Calculated effective hole mass, minimum direct gap and volume per atom for crystals of three elements

Using VASP with RPBE+D3, I calculated the effective hole mass, minimum direct gap and volume per atom of 13 crystals of three elements, as listed below.

| crystal | structure | hole mass (mₑ) | minimum direct gap (eV) | volume per atom (Å³) |
|---|---|---|---|---|
| InAlSb2 | Pmn2_1 | 0.084 | 0.4 | 32.63 |
| AlInAs2 | Pmn2_1 | 0.134 | 0.6 | 25.96 |
| Ga3AlAs4 | Amm2 | 0.107 | 0.7 | 23.35 |
| Al4SbAs3 | P3m1 | 0.272 | 0.7 | 24.75 |
| Al2SbAs | P-4m2 | 0.195 | 0.8 | 26.35 |
| GaBP2 | P-4m2 | 0.243 | 0.8 | 15.75 |
| CaLiBi | P4/nmm | 0.162 | 0.8 | 26.90 |
| AlB3As4 | P-43m | 0.220 | 0.9 | 16.22 |
| InAlN2 | Pmn2_1 | 0.437 | 1.0 | 12.98 |
| Al2TeSe | R3m | 0.395 | 1.3 | 28.57 |
| In2SeS | Pmn2_1 | 0.431 | 1.5 | 26.23 |
| MgZn2O3 | I-4m2 | 0.716 | 1.5 | 12.41 |
| AlInP2 | Pmn2_1 | 0.327 | 1.6 | 23.15 |

Of all the crystals in the table, MgZn2O3 came out with the largest effective hole mass, 0.716 mₑ, while InAlSb2 came out with the smallest effective hole mass, 0.084 mₑ. Crystals with a larger effective hole mass mostly had a larger minimum direct gap as well. InAlN2 and AlInP2 did not fit this. The effective hole mass of InAlN2 was larger (0.437 mₑ against 0.327 mₑ), but its minimum direct gap was smaller, 1.0 eV against 1.6 eV. Another exception was Al4SbAs3. Its effective hole mass of 0.272 mₑ was larger than the 0.195 mₑ of Al2SbAs, but its minimum direct gap, 0.7 eV, was smaller than the 0.8 eV of Al2SbAs. Averaged over the 5 crystals that contain arsenic, the effective hole mass was 0.186 mₑ. For the others the mean was 0.349 mₑ.